### Results for films that contain cadmium: electron affinity and minimum direct gap

I ran LDA calculations in PySCF for 6 films that contain cadmium, and the table gives their electron affinity and minimum direct gap. The crystal structures used here had been relaxed beforehand with r2SCAN.

```
crystal           crystal structure    film  electron affinity (eV)  minimum direct gap (eV)
Cd3SeS2(110)                 Cmc2_1  18.8 Å                   4.878                    1.113
Cd2SeS(100)                  P4/nmm   4.0 Å                   4.617                    0.795
In4CdSb4S(11-20)                R3m   6.8 Å                   4.482                    0.638
CdSe(110)               zinc blende   6.6 Å                   4.439                    1.392
CdTe(10-10)                wurtzite  11.9 Å                   4.269                    1.202
Cd2TeSe(11-20)                 P3m1   6.7 Å                   4.201                    1.610
```

The minimum direct gap is largest for Cd2TeSe(11-20) (1.610 eV) and smallest for In4CdSb4S(11-20) (0.638 eV). Crystals with a larger electron affinity mostly have a smaller minimum direct gap. Against this trend, Cd3SeS2(110) has a minimum direct gap of 1.113 eV, which is larger than the 0.638 eV of In4CdSb4S(11-20), although its electron affinity of 4.878 eV is larger than the 4.482 eV of In4CdSb4S(11-20). The mean minimum direct gap is 0.849 eV for the 3 crystals that contain sulfur and 1.401 eV for all other crystals in the table.